I ran HSE06 calculations in VASP for 13 crystals that contain gallium. The table gives their band gaps. I took structures that had already been relaxed with PBE. The mean atomic mass is simply taken from the composition.

\begin{tabular}{lrr}
\hline
crystal & mean atomic mass (u) & band gap (eV) \\
\hline
Sc2Al3GaN6 (P-1) & 27.05 & 2.605 \\
Al3Ga2BN6 (P3m1) & 26.27 & 4.164 \\
Sc3GaN4 (Pm) & 32.58 & 2.285 \\
ScAl2GaN4 (P4mm) & 28.08 & 1.928 \\
AlGaBi2O6 (R3) & 61.07 & 4.209 \\
GaCuSn2O6 (R3) & 46.67 & 0.000 \\
Ga2TeS (R-3m) & 74.78 & 0.000 \\
GaIn3Sb3P (Pmm2) & 101.30 & 0.157 \\
AlGaInSb3 (P3m1) & 96.13 & 0.365 \\
ScGaInN3 (P3m1) & 45.25 & 2.601 \\
GaIn3P4 (R3m) & 67.26 & 1.179 \\
Ga3InB4O12 (R32) & 27.96 & 4.095 \\
Al2Ga2InAs5 (Cm) & 68.28 & 1.331 \\
\hline
\end{tabular}

The band gap hardly differs between Al3Ga2BN6 and AlGaBi2O6 (4.164 eV and 4.209 eV). The mean atomic mass does: 26.27 u for Al3Ga2BN6, 61.07 u for AlGaBi2O6. Crystals with a larger band gap mostly have a lower mean atomic mass. It is a tendency, not a strict rule. Compare AlGaBi2O6 with ScAl2GaN4. AlGaBi2O6 has the larger band gap of the two, 4.209 eV against 1.928 eV. Its mean atomic mass is still higher, 61.07 u against 28.08 u.